Below, the minimum direct gaps are listed for 16 crystals that contain oxygen. These values were obtained from calculations with PBE in VASP. The column with the mean atomic mass is given by the formula alone and is not a calculated result.

```
crystal,structure,mean atomic mass (u),minimum direct gap (eV)
PbSbClO2,Cmcm,79.28,1.946
LaAlBi2O6,R3,67.98,2.880
Cs3Na3Br2O2,Fmmm,65.95,0.959
BaLiLaHf3O9,P3m1,64.18,3.518
HfGeO4,F-43m,52.52,4.396
GaInSn2O6,R3,51.80,1.489
ZnCdSn2O6,Cm,51.12,1.048
LaTi2AgO6,P4/mmm,43.85,2.100
Nb2Cu2O7,C2/m,38.63,0.974
ZrTiO4,P2_1/m,33.85,2.805
Zn3BeO4,Cm,33.64,1.365
SrLi2Nb2O7,Cmcm,33.28,1.813
AlInSiGeO7,P1,32.23,2.898
LiGaO2,P3m1,27.17,0.748
Mg3ZnO4,C2/m,25.29,3.467
Li6CdO4,P4_2/nmc,19.82,2.757
```

No clear tendency is found when the mean atomic mass is compared with the minimum direct gap in this set. The minimum direct gap ranges from 0.748 eV for LiGaO2 to 4.396 eV for HfGeO4. The minimum direct gap is almost equal for LaAlBi2O6 (2.880 eV) and AlInSiGeO7 (2.898 eV), whereas the mean atomic mass differs clearly, at 67.98 u against 32.23 u.